## Crystals that contain strontium: calculated minimum direct gap, volume per atom and density

In this example we consider 8 crystals that contain strontium. For each of them the minimum direct gap, volume per atom and density were calculated at the HSE06 level using VASP 6.6.1, and the results are collected in the following table.

```
crystal	structure	minimum direct gap (eV)	volume per atom (Å³)	density (g/cm³)
Sr2CaTe3	P-3m1	3.34	35.8	4.6
SrMg2As2	P-3m1	2.34	25.0	3.8
SrMg2P2	P-3m1	3.00	23.1	2.9
SrCN2	R-3m	5.36	17.3	3.1
Sr3MgO4	Pm-3m	3.48	15.7	4.7
SrWO4	I4_1/a	6.09	14.9	6.2
SrZrO3	R-3c	5.42	13.9	5.4
Sr2NbAlO6	Fm-3m	4.61	11.7	5.5
```

Broadly speaking, the volume per atom decreases as the minimum direct gap increases in this set, so that a larger minimum direct gap generally means a smaller volume per atom. The trend does not hold for SrWO4 and Sr2NbAlO6. Although the minimum direct gap of SrWO4 is larger (6.09 eV compared with 4.61 eV), its volume per atom of 14.9 Å³ is larger than the 11.7 Å³ of Sr2NbAlO6. Averaged over the 3 crystals that contain magnesium, the minimum direct gap comes to 2.94 eV, compared with 4.96 eV for the others. The minimum direct gap ranges from 2.34 eV for SrMg2As2 to 6.09 eV for SrWO4.